# Computed surface energy and mean nearest-neighbour distance for a set of films that contain tantalum

Calculations with SevenNet-0 in SevenNet give the surface energy and mean nearest-neighbour distance of the 6 films that contain tantalum listed below.

```
crystal        crystal structure    film  surface energy (J/m²)  mean nearest-neighbour distance (Å)
TaNbC2(11-20)              P-6m2   7.6 Å                    2.3                                2.169
TaNbN2(100)                 Imm2   5.8 Å                    2.3                                2.075
TaCo3(111)            Cu3Au type   8.3 Å                    2.0                                2.508
TaPd3(100)                I4/mmm   7.9 Å                    1.5                                2.686
TaNb4Ru5(100)               C2/m  19.9 Å                    1.5                                2.633
TaWSi4(010)                 Cmmm  11.9 Å                    1.2                                2.593
```

For the surface energy, the mean is 2.0 J/m² over the 3 crystals that contain niobium and 1.6 J/m² over all others. There is a tendency for the mean nearest-neighbour distance to be smaller in crystals whose surface energy is higher. Compare TaPd3(100) with TaWSi4(010): a higher surface energy for TaPd3(100) (1.5 J/m² against 1.2 J/m²) comes with a larger mean nearest-neighbour distance (2.686 Å against 2.593 Å).